# Calculated outward shift of the neighbours and maximum shift of a host atom of point defects in crystals that contain zinc

Below are outward shift of the neighbours and maximum shift of a host atom of 10 point defects in crystals that contain zinc, all computed with SevenNet-0 in SevenNet 0.13.0.

| crystal | crystal structure | defect | mean outward shift of neighbours (Å) | max. shift of a host atom (Å) |
|---|---|---|---|---|
| ZnGeAsN | P3m1 | N vacancy, cell of 35 atoms | -0.48 | 0.521 |
| Zn2Cd2HgS5 | R3m | Cd vacancy (site 2 of 2), cell of 29 atoms | -0.22 | 0.254 |
| MgZn3O4 | I-42m | O vacancy, +2.4% biaxial strain in the (001) plane, cell of 31 atoms | -0.14 | 0.301 |
| ScZn3GaO6 | R3m | O vacancy (site 3 of 6), cell of 32 atoms | -0.13 | 0.323 |
| Zn2SeS | P-4m2 | S-on-Se antisite, cell of 32 atoms | -0.08 | 0.080 |
| ZnS | P6_3mc | Zn vacancy (site 3 of 3), cell of 35 atoms | -0.06 | 0.107 |
| Mg4ZnO5 | C2/m | O vacancy (next to 4 Mg and 2 Zn), cell of 29 atoms | -0.05 | 0.409 |
| ZnCdSn2O6 | R3 | Cd vacancy, cell of 39 atoms | 0.05 | 0.213 |
| Li2VZnO4 | P-6m2 | Li vacancy, cell of 31 atoms | 0.09 | 0.235 |
| ZnCdO2 | Cm | Zn vacancy (site 3 of 3), cell of 35 atoms | 0.45 | 0.914 |

Outward shift of the neighbours ranges from -0.48 Å for the N vacancy in ZnGeAsN to 0.45 Å for the Zn vacancy in ZnCdO2. In this table, maximum shift of a host atom and outward shift of the neighbours show no clear relation. Averaged over the 6 crystals that contain oxygen, the outward shift of the neighbours is 0.04 Å. Over the remaining crystals it is -0.21 Å.